Maximum zone-centre phonon frequency without LO shift and lattice parameter a of crystals of space group Pm-3m that contain carbon

We take 21 crystals of space group Pm-3m that contain carbon and compare their maximum zone-centre phonon frequency without LO shift and lattice parameter a, calculated with PBEsol using VASP.

```
crystal,"max. phonon at Γ, no LO shift (cm⁻¹)",a (Å)
ZrV3C4,803.61,4.28
Mn3AlC,763.51,3.76
AlNi3C,671.45,3.73
V4C3N,659.37,4.11
ZnNi3C,644.37,3.72
HfCo3C,633.86,3.78
Ti4CN3,622.73,4.23
Hf3TaC4,604.54,4.56
InFe3C,602.72,3.81
Hf4CN3,587.69,4.52
Mg3GaC,565.66,4.37
ZrRu3C,549.38,4.05
Zr4CN3,548.08,4.58
Lu3PbC,452.52,4.72
ScRh3C,449.75,4.05
Ca3CS,399.80,4.85
ErRh3C,384.19,4.11
Ca3SeC,380.13,4.89
Lu3AlC,377.31,4.69
La3ScC,143.60,5.19
La3YC,139.40,5.25
```

- The lattice parameter a spans from ZnNi3C, at 3.72 Å, to La3YC, at 5.25 Å.
- On the whole, the crystals with a higher maximum zone-centre phonon frequency without LO shift are the ones with a smaller lattice parameter a.
- Compare Hf3TaC4 and ScRh3C. The maximum zone-centre phonon frequency without LO shift of Hf3TaC4 is higher (604.54 cm⁻¹ against 449.75 cm⁻¹), but its lattice parameter a is larger (4.56 Å against 4.05 Å).